Calculated surface energy, electron affinity and ionisation energy for films with (100) faces that contain oxygen

All values of surface energy, electron affinity and ionisation energy in this table come from PBE calculations performed with Quantum ESPRESSO on 9 films with (100) faces that contain oxygen.

```
crystal          crystal structure    film  surface energy (J/m²)  electron affinity (eV)  ionisation energy (eV)
GeO2(100)                   rutile  20.1 Å                   0.80                    6.67                     8.2
TiSiO4(100)                   Cmmm  12.6 Å                   0.54                    6.21                     7.6
AlNO4(100)                     I-4   9.2 Å                  -0.75                    4.59                     7.3
AlInO3(100)                   C2/m  12.8 Å                   0.38                    4.22                     6.6
Na2Ag2TeO(100)                Cmm2  12.2 Å                   0.20                    3.12                     4.3
BaSeO4(100)                   Pnma   4.6 Å                   0.31                    2.99                     7.0
LaCuSO(100)                 P4/nmm   4.0 Å                   0.66                    2.92                     4.3
Na2LiCo3O6(100)               C2/m  12.6 Å                   0.69                    2.47                     3.1
ZrHfO4(100)                   Pmmn   7.2 Å                   0.92                    2.32                     5.9
```

There is a general tendency for the ionisation energy to be higher where the electron affinity is larger. An exception is Na2Ag2TeO(100): its electron affinity (3.12 eV) is larger than that of ZrHfO4(100) (2.32 eV), yet its ionisation energy, 4.3 eV, is lower than that of ZrHfO4(100) (5.9 eV). At the upper end of the range of electron affinity lies GeO2(100) with 6.67 eV, and at the lower end ZrHfO4(100) with 2.32 eV.